Lattice parameter c and band gap of crystals with the wurtzite structure that contain selenium

Below are 6 crystals with the wurtzite structure that contain selenium. Their lattice parameter c and band gap were calculated with rev-vdW-DF2. The program was VASP. The mean atomic mass comes from the formula alone. No calculation was needed for it.

| crystal | mean atomic mass (u) | c (Å) | band gap (eV) |
|---|---|---|---|
| GeSe | 75.8 | 5.8361 | 0.802 |
| BeSe | 44.0 | 6.0095 | 3.229 |
| SnSe | 98.8 | 6.1538 | 0.677 |
| NiSe | 68.8 | 6.5764 | 0.000 |
| CuSe | 71.3 | 6.6417 | 0.000 |
| CdSe | 95.7 | 7.1167 | 0.425 |

CdSe has the largest lattice parameter c, with 7.1167 Å. GeSe has the smallest, with 5.8361 Å. Compare the band gap with the lattice parameter c. Where the band gap is larger, the lattice parameter c tends to be smaller. Compare CdSe with NiSe. CdSe has a band gap of 0.425 eV, NiSe one of 0.000 eV. Still, CdSe has a larger lattice parameter c, with 7.1167 Å against 6.5764 Å.